### Densities of states near the Fermi level of crystals that contain sodium

For 12 crystals that contain sodium, densities of states near the Fermi level were calculated with LDA in CP2K 2026.2 and are tabulated below. Before these calculations, each structure was relaxed with PBEsol. The column of mean atomic mass follows directly from each formula.

| crystal | structure | mean atomic mass (u) | DOS within 0.2 eV of the Fermi level (states/eV per atom) |
|---|---|---|---|
| Na5NiSN2 | P4/mmm | 26.0 | 0.527 |
| Na2MnAgF6 | Fm-3m | 32.3 | 0.172 |
| NaNiO2 | R-3m | 28.4 | 0.561 |
| NaHg | Cmcm | 111.8 | 0.361 |
| NaVCuN2 | P-4m2 | 33.1 | 0.413 |
| Na2CuO2 | P-3m1 | 28.3 | 0.386 |
| Na6SeC | P-6m2 | 28.6 | 0.198 |
| NaVO2 | R-3m | 26.5 | 0.785 |
| NaVS2 | R3m | 34.5 | 1.034 |
| Na6ZnSn2 | C2/m | 49.0 | 0.126 |
| NaFe2Sb2 | I4/mmm | 75.6 | 0.511 |
| Na6CS | P-6m2 | 22.8 | 0.207 |

The density of states near the Fermi level is highest for NaVS2, at 1.034 states/eV per atom, and lowest for Na6ZnSn2, at 0.126 states/eV per atom. Here the mean atomic mass does not follow the density of states near the Fermi level in any evident way. Crystals that contain vanadium (3 in total) average 0.744 states/eV per atom in density of states near the Fermi level, the others 0.339 states/eV per atom.

Whether every one of these crystals can be made is not shown by these calculations. Some exist only on paper.